# Calculated density, mean nearest-neighbour distance and formation energy of crystals of space group Pn-3m

This page collects calculated density, mean nearest-neighbour distance and formation energy for 8 crystals of space group Pn-3m. The calculations were carried out in SevenNet 0.13.0 at the SevenNet-l3i5 level.

| crystal | density (g/cm³) | mean nearest-neighbour distance (Å) | formation energy (eV/atom) |
|---|---|---|---|
| Y2O3 | 4.865 | 2.32 | -3.070 |
| Zn3P2 | 4.596 | 2.47 | -0.022 |
| Cd3P2 | 5.379 | 2.71 | 0.121 |
| Cd3As2 | 5.950 | 2.81 | 0.041 |
| Zn3Bi2 | 7.059 | 2.86 | 0.187 |
| Mg3Sb2 | 3.511 | 2.90 | -0.300 |
| Cd3Sb2 | 5.882 | 2.99 | 0.030 |
| Cd3Bi2 | 7.067 | 3.07 | 0.091 |

For Cd3Bi2, a density of 7.067 g/cm³ is calculated, which is the highest in the table. The lowest density is that of Mg3Sb2, 3.511 g/cm³. When the crystals are compared by formation energy, those with the higher values are mostly found to have a higher density too.

An exception is found for Cd3P2 and Cd3As2: the formation energy of Cd3P2 is higher (0.121 eV/atom against 0.041 eV/atom), yet its density is lower (5.379 g/cm³ against 5.950 g/cm³). Among the listed crystals, 4 contain cadmium. Their mean density is 6.069 g/cm³, against 5.008 g/cm³ for the others. The density does not follow a single direction down the group (Cd3P2 5.379 g/cm³, Cd3As2 5.950 g/cm³, Cd3Sb2 5.882 g/cm³, Cd3Bi2 7.067 g/cm³).